Below, the gap between filled and empty levels and defect formation energy are listed for 10 point defects in crystals that contain niobium. These values were obtained from calculations with PBEsol in GPAW.

| crystal | crystal structure | defect | gap between filled and empty levels (eV) | defect formation energy (eV) |
|---|---|---|---|---|
| TaNbAg2O6 | R-3 | Ta-on-Nb antisite, cell of 40 atoms | 1.39 | -0.54 |
| TaNbP4 | Cm | Ta-on-Nb antisite, cell of 36 atoms | 0.00 | 0.08 |
| NbAlO4 | I-4m2 | Nb-on-Al antisite, cell of 30 atoms | 0.00 | 1.06 |
| Ta2NbSbO10 | Cm | O vacancy (site 5 of 8), cell of 27 atoms | 2.27 | 2.06 |
| NbCo2SbS2 | Pmn2_1 | Sb vacancy, cell of 23 atoms | 0.00 | 2.32 |
| HfNbS4 | – | S vacancy (next to 2 Hf and 1 Nb), sheet, cell of 35 atoms | 0.03 | 2.36 |
| NbFeSb | half-Heusler | Nb-on-Sb antisite, cell of 24 atoms | 0.32 | 2.68 |
| NbSeS | – | Se-on-Nb antisite, sheet, cell of 36 atoms | 0.00 | 3.89 |
| NbInSi2O8 | I-4m2 | O vacancy (3-fold site), cell of 35 atoms | 1.81 | 4.91 |
| TaNbP2 | Cm | Kr interstitial, cell of 37 atoms | 0.00 | 11.63 |

Within this table, the gap between filled and empty levels gives no clear indication of the defect formation energy. The defect energies are for neutral defects, with atoms exchanged with the pure elements.